Calculated density and maximum zone-centre phonon frequency without LO shift for crystals of two elements

The following table covers 11 crystals of two elements and gives their density and maximum zone-centre phonon frequency without LO shift as calculated with SevenNet-0+D3(BJ) in SevenNet.

| crystal | structure | density (g/cm³) | max. phonon at Γ, no LO shift (cm⁻¹) |
|---|---|---|---|
| SiO2 | P6_322 | 2.121 | 1230.8 |
| Si3N4 | I-43d | 3.480 | 938.9 |
| SiO2 | I4_1/amd | 3.889 | 903.0 |
| InSe | R3m | 5.405 | 235.0 |
| GeO2 | I4_1/amd | 5.473 | 825.1 |
| Ge3N4 | I-43d | 5.725 | 787.0 |
| Sn3N4 | P6_3/m | 5.740 | 726.8 |
| InSe | C2/m | 6.311 | 219.1 |
| Sb2Te3 | Pnma | 6.584 | 149.8 |
| GaN | rock salt | 7.250 | 170.4 |
| Au2S | Pn-3m | 9.692 | 376.4 |

At 9.692 g/cm³, the density of Au2S is the highest in the set. SiO2 (P6_322) has the lowest, 2.121 g/cm³. The maximum zone-centre phonon frequency without LO shift and the density mostly move in opposite directions across the table. The trend fails for Ge3N4 against InSe (R3m): Ge3N4 leads in maximum zone-centre phonon frequency without LO shift (787.0 cm⁻¹ against 235.0 cm⁻¹), but its density is higher (5.725 g/cm³ against 5.405 g/cm³). Splitting the table, the 3 crystals that contain silicon give a mean density of 3.163 g/cm³, the remaining ones 6.522 g/cm³.